**Results for crystals with the rock-salt structure: lattice parameters a**

I have now computed lattice parameters a for 16 crystals with the rock-salt structure with PBEsol, running VASP, and the results are collected in the following table. The column of mean atomic mass is derived from the formula of each crystal rather than calculated.

```
crystal  mean atomic mass (u)   a (Å)
ScBi                   126.97  5.9410
TiS                     39.96  4.9021
CeS                     86.09  5.5986
BN                      12.41  3.4836
CdS                     72.23  5.4055
ZnTe                    96.49  5.6622
HgTe                   164.09  6.0080
TbAs                   116.93  5.7587
TbSe                   118.95  5.7401
CdTe                   120.00  6.0095
GeC                     42.32  4.3441
WN                      98.92  4.3167
SmO                     83.18  4.9436
ScS                     38.51  5.1532
InSe                    96.90  5.8096
YBi                    148.94  6.2369
```

Broadly, a crystal with a larger lattice parameter a also has a higher mean atomic mass in these results. The trend fails for CdS and WN. CdS leads in lattice parameter a, 5.4055 Å to 4.3167 Å, and yet its mean atomic mass of 72.23 u is lower than the 98.92 u of WN. Among these results, BN has the smallest lattice parameter a (3.4836 Å) and YBi the largest lattice parameter a (6.2369 Å). In the series ZnTe 5.6622 Å, CdTe 6.0095 Å, HgTe 6.0080 Å, only one element changes, moving down a group, but the lattice parameter a does not change in one direction throughout.